**Energy above the bulk and layer spacing of sheets that contain chlorine**

SevenNet was used with SevenNet-l3i5+D3(BJ) for all entries. The table holds energy above the bulk and layer spacing. It covers 18 sheets that contain chlorine.

```
crystal,form,energy above the bulk (J/m²),layer spacing (Å)
LiBiCl4,2 layers,0.17,5.9292
CdGeCl6,2 layers,0.17,5.7253
Mg2BrCl3,2 layers,0.18,6.0452
MgCdCl4,2 layers,0.20,5.8293
Cd2I3Cl,2 layers,0.20,6.7703
MgCl2,2 layers,0.20,5.7092
GaTeCl,3 layers,0.23,7.3362
BiTeCl,3 layers,0.28,6.2900
Zr2BrN2Cl,3 layers,0.30,9.4563
ZrNCl,2 layers,0.31,9.2131
ZrHfN2Cl2,2 layers,0.32,9.1924
ZrHf3N4Cl4,2 layers,0.33,9.1859
Bi2PICl2,2 layers,0.34,10.8440
Hf2PS2Cl,2 layers,0.38,5.9183
In2NCl,2 layers,0.40,5.4346
Re3Se4Cl,2 layers,0.43,8.0291
CuHClF,3 layers,0.59,5.6468
InBiPCl,2 layers,0.59,7.5607
```

The energy above the bulk and the layer spacing show no clear relation in this table. Split the table into two groups. The 3 crystals that contain phosphorus have a mean energy above the bulk of 0.44 J/m². The rest average 0.29 J/m².